# Crystals of three elements and their calculated volumes per atom

Table 1 gives calculated values of volumes per atom for 18 crystals of three elements. The calculations used PBEsol and were run in ABINIT 10.8.3. The mean atomic mass is included for reference. It is obtained from the formula rather than computed.

| crystal | structure | volume per atom (Å³) | mean atomic mass (u) |
|---|---|---|---|
| Mg3ZnO4 | I4/mmm | 9.43 | 25.3 |
| Sc3AlN4 | R-3m | 10.43 | 27.2 |
| GaAlN2 | Pmn2_1 | 10.92 | 31.2 |
| TaNbC2 | P4/mmm | 10.98 | 74.5 |
| HfTiO4 | P2_12_12 | 11.13 | 48.4 |
| HfTiO4 | Pmmm | 11.37 | 48.4 |
| ZnGeN2 | P3m1 | 11.49 | 41.5 |
| LaTiO3 | cubic perovskite | 11.89 | 47.0 |
| LiBiO3 | R-3c | 12.04 | 52.8 |
| ZnCdO2 | Cm | 13.75 | 52.4 |
| BaZrO3 | cubic perovskite | 14.67 | 55.3 |
| Ca2BrN | R-3m | 19.77 | 43.5 |
| Ga5AsP4 | R3m | 20.64 | 54.7 |
| PdPtTe2 | P-3m1 | 21.45 | 139.2 |
| RbNaO | P4/nmm | 22.33 | 41.5 |
| Sc2GeTe4 | I-4m2 | 28.01 | 96.1 |
| HgZnTe2 | P3m1 | 31.25 | 130.3 |
| TlBiTe2 | R-3m | 33.78 | 167.1 |

Of the crystals listed, TlBiTe2 has the largest volume per atom, at 33.78 Å³. The smallest volume per atom belongs to Mg3ZnO4, at 9.43 Å³. In most cases, a higher mean atomic mass goes with a larger volume per atom. TaNbC2 runs against this tendency when compared with RbNaO. Its mean atomic mass is higher, with 74.5 u as opposed to 41.5 u. Its volume per atom, however, is smaller, with 10.98 Å³ as opposed to 22.33 Å³. The 4 crystals that contain tellurium have a mean volume per atom of 28.62 Å³. The remaining crystals average 13.63 Å³.